# Computed distance to the site's neighbours and change in volume per atom for a set of point defects in crystals that contain cadmium

For 12 point defects in crystals that contain cadmium, the distance to the site's neighbours and change in volume per atom listed here were calculated with r2SCAN, using VASP 6.6.1.

```
crystal      crystal structure                      defect  mean distance to neighbours (Å)  change in volume (%)
CaCd2C3N6                 C2/m                     8.33% O                            1.218                  2.96
Mg2Cd2SeS3                Pmm2                    12.5% Bi                            2.782                  2.58
GaCdPd10As2               Pmmm                      10% Ag                            2.658                  1.38
CdSnAs2                  I-42d  Bi-doped, cell of 32 atoms                            2.780                  1.29
CdCu2SnS4                I-42m  Pb-doped, cell of 32 atoms                            2.577                  1.11
HgCdTe2                  P-4m2                    12.5% In                            2.860                  0.98
Cd3Hg3Se4S2               P3m1                    8.33% Sb                            2.725                  0.87
Cd4TeSe3                P4/mmm  Bi-doped, cell of 32 atoms                            2.966                  0.40
CdTe               zinc blende  Al-doped, cell of 32 atoms                            2.679                  0.38
Cd8SeS7                   Cmmm                     14.3% P                            2.720                  0.13
MgZn2Cd3O6                P3m1  Ga-doped, cell of 36 atoms                            1.900                 -0.08
CdSe                  wurtzite                      25% Nb                            2.585                 -1.78
```

Within this set, knowing the change in volume per atom gives no clear indication of the distance to the site's neighbours. The distance to the site's neighbours ranges from 1.218 Å for CaCd2C3N6 with 8.33% O to 2.966 Å for Bi-doped Cd4TeSe3.